## Table of net spin moments per atom for crystals of space group Pmmm

The net spin moments per atom of 10 crystals of space group Pmmm follow. They were calculated with FLEUR MaX-R8.1, using LDA. A relaxation with PBEsol preceded these calculations. Unlike the other columns, the mean atomic mass follows from the formula.

| crystal | net moment per atom (μB) | mean atomic mass (u) |
|---|---|---|
| FeCoNiPt | 1.34 | 92.14 |
| MnFe2Ni5Pt4 | 1.15 | 103.37 |
| FeNi3 | 1.06 | 57.98 |
| Ta2NbCr3C6 | 0.40 | 56.91 |
| HfNbV2O8 | 0.24 | 41.77 |
| MnCoPt2 | 0.00 | 126.01 |
| MnCoPd2 | 0.00 | 81.68 |
| TiCrCN | 0.00 | 31.47 |
| Mn2PdPt | 0.00 | 102.84 |
| MnCoNi2 | 0.00 | 57.81 |

For the 3 crystals that contain iron, the net spin moment per atom averages 1.18 μB. The remaining crystals average 0.09 μB. There is no clear link between the net spin moment per atom and the mean atomic mass in these data.